GPAW was used to calculate the density, mean nearest-neighbour distance and band gap of 7 crystals that contain nitrogen with RPBE+D3, and the results were entered in the table. Mean atomic masses were taken from the composition given by each formula and were not part of the calculated results.

| crystal | structure | density (g/cm³) | mean nearest-neighbour distance (Å) | band gap (eV) | mean atomic mass (u) |
|---|---|---|---|---|---|
| AlGa2BAs2N2 | P3m1 | 4.9 | 1.946 | 0.000 | 44.4 |
| Al2PN | P3m1 | 2.7 | 2.037 | 0.000 | 24.7 |
| Li3N | P6_3/mmc | 1.7 | 2.039 | 1.301 | 8.7 |
| AlGa2SbAs2N2 | P3m1 | 5.4 | 2.110 | 0.000 | 58.3 |
| AlGa2InAs2N2 | P3m1 | 5.2 | 2.170 | 0.000 | 57.4 |
| Ga4As3N | P-43m | 5.3 | 2.235 | 0.000 | 64.7 |
| GaIn2N3 | P-3m1 | 8.0 | 2.253 | 0.331 | 56.9 |

No crystal in the table exceeded GaIn2N3 in mean nearest-neighbour distance, which came to 2.253 Å, and none fell below AlGa2BAs2N2, at 1.946 Å. The table showed a tendency for crystals of larger mean nearest-neighbour distance to have a higher density. Not every crystal followed this tendency. Li3N, with a mean nearest-neighbour distance of 2.039 Å, had a larger mean nearest-neighbour distance than AlGa2BAs2N2 (1.946 Å), yet its density of 1.7 g/cm³ was lower than the 4.9 g/cm³ of AlGa2BAs2N2. RPBE+D3 usually gives band gaps smaller than those measured, and this was expected to apply here as well. Whether every one of these crystals can be made was not shown by these calculations. Some of them exist only on paper.